### Computed substitution energy and maximum gap near the Fermi level of selected zinc-doped crystals

The table lists the substitution energy and maximum gap near the Fermi level of 9 zinc-doped crystals, calculated with PBE in VASP.

| crystal | crystal structure | defect | substitution energy (eV) | max. gap near the Fermi level (eV) |
|---|---|---|---|---|
| MgF2 | Imma | Zn-doped, cell of 24 atoms | 3.69 | 5.81 |
| ScAlGa2O6 | R3 | Zn-doped, cell of 40 atoms | 2.90 | 3.41 |
| LaGaO3 | R-3c | Zn-doped, cell of 30 atoms | 2.78 | 3.26 |
| Sr3LiSbO6 | R-3c | Zn-doped, cell of 44 atoms | 3.42 | 2.81 |
| GaInO3 | C2/m | Zn-doped, cell of 30 atoms | 2.86 | 1.33 |
| GaSe | – | Zn-doped, sheet, cell of 36 atoms | 0.83 | 1.31 |
| Al2In5AsP6 | Imm2 | Zn-doped, cell of 28 atoms | 1.33 | 0.72 |
| AlBAs2 | R3m | Zn-doped, cell of 28 atoms | -1.22 | 0.70 |
| AlGa2As3 | I-4m2 | Zn-doped, cell of 30 atoms | 0.81 | 0.64 |

In most cases, the maximum gap near the Fermi level is larger where the substitution energy is higher. Zn-doped Sr3LiSbO6 and Zn-doped ScAlGa2O6 run counter to this trend. The substitution energy is 3.42 eV for Zn-doped Sr3LiSbO6 and 2.90 eV for Zn-doped ScAlGa2O6, whereas the maximum gap near the Fermi level is 2.81 eV and 3.41 eV, so that the maximum gap near the Fermi level of Zn-doped Sr3LiSbO6 is smaller despite its higher substitution energy. Zn-doped ScAlGa2O6 (2.90 eV) and Zn-doped GaInO3 (2.86 eV) are nearly matched in substitution energy. Their maximum gap near the Fermi level, by contrast, is 3.41 eV and 1.33 eV, respectively. The defects are neutral, and their energies refer to atoms exchanged with the pure elements.